Using tblite at the GFN1-xTB level, I obtained the lattice parameter b, volume per atom and density of 13 crystals of space group I2_12_12_1, as listed below.

| crystal | b (Å) | volume per atom (Å³) | density (g/cm³) |
|---|---|---|---|
| Al4AsP3 | 5.556 | 21.44 | 2.670 |
| SiC | 4.617 | 11.56 | 2.880 |
| ScAlGa2P4 | 5.589 | 21.49 | 3.238 |
| Al3InAs2P2 | 5.669 | 22.52 | 3.757 |
| AlGaAsP | 5.621 | 22.21 | 3.788 |
| AlGa3As2P2 | 5.672 | 22.71 | 4.094 |
| AlIn3P4 | 5.868 | 25.07 | 4.101 |
| Si3Ge4Sn | 5.765 | 24.09 | 4.252 |
| SiGe2Sn | 5.902 | 25.41 | 4.771 |
| In4AsP3 | 5.995 | 26.93 | 4.833 |
| In4As3P | 6.044 | 27.64 | 5.369 |
| GeSn | 6.089 | 28.16 | 5.641 |
| SiGe2SnC4 | 4.628 | 12.25 | 5.764 |

In this table GeSn has the largest volume per atom, 28.16 Å³, and SiC the smallest, 11.56 Å³. If I list the crystals by lattice parameter b, their volume per atom values come out in the same order, with no exception. Averaged over the 4 crystals that contain silicon, the volume per atom is 18.33 Å³. The remaining crystals average 24.24 Å³.